Results for crystals that contain bismuth: mean nearest-neighbour distance and density

Calculated quantities: mean nearest-neighbour distance and density. Set: 16 crystals that contain bismuth. Method: GFN1-xTB. Program: tblite. Unlike the other quantities, the mean atomic mass requires no calculation of the crystal. It is fixed by the formula.

| crystal | mean nearest-neighbour distance (Å) | density (g/cm³) | mean atomic mass (u) |
|---|---|---|---|
| B12BiSb2As3P6 (Pm) | 2.030 | 5.1 | 41.4 |
| B12Bi2SbAs3P6 (Pm) | 2.037 | 5.5 | 45.0 |
| AlGa2BiP4 (Pm) | 2.436 | 4.5 | 62.4 |
| Al6GaBiAs6 (R3m) | 2.460 | 4.4 | 63.6 |
| Al4In2BiAs4P (P3m1) | 2.480 | 4.9 | 73.1 |
| Al4BiP3 (Amm2) | 2.488 | 3.4 | 51.2 |
| Al3Ga3BiAs5 (P3m1) | 2.490 | 4.8 | 72.8 |
| Ga6In2BiAs6P (Imm2) | 2.515 | 5.4 | 83.6 |
| Al2Ga2BiAs3 (Pm) | 2.525 | 4.9 | 78.4 |
| Ga4BiAs3 (P-4m2) | 2.582 | 5.5 | 89.1 |
| In4BiAsP2 (P1) | 2.654 | 5.5 | 100.6 |
| Bi2Se3 (Pnma) | 2.726 | 8.6 | 131.0 |
| Bi2Se (I4_1/amd) | 2.896 | 9.1 | 165.6 |
| BiSe (zinc blende) | 2.914 | 6.3 | 144.0 |
| BiTe (zinc blende) | 3.092 | 6.1 | 168.3 |
| BiTe (P6_3/mmc) | 3.093 | 7.2 | 168.3 |

On the whole, mean nearest-neighbour distance follows mean atomic mass. Entries with a higher mean atomic mass mostly show a larger mean nearest-neighbour distance. Al6GaBiAs6 and Al4BiP3 deviate from this tendency. Al6GaBiAs6 has the higher mean atomic mass of the two (63.6 u against 51.2 u), yet its mean nearest-neighbour distance is smaller than that of Al4BiP3 (2.460 Å against 2.488 Å). Of all entries, BiTe (P6_3/mmc) has the largest mean nearest-neighbour distance, 3.093 Å, and B12BiSb2As3P6 the smallest, 2.030 Å.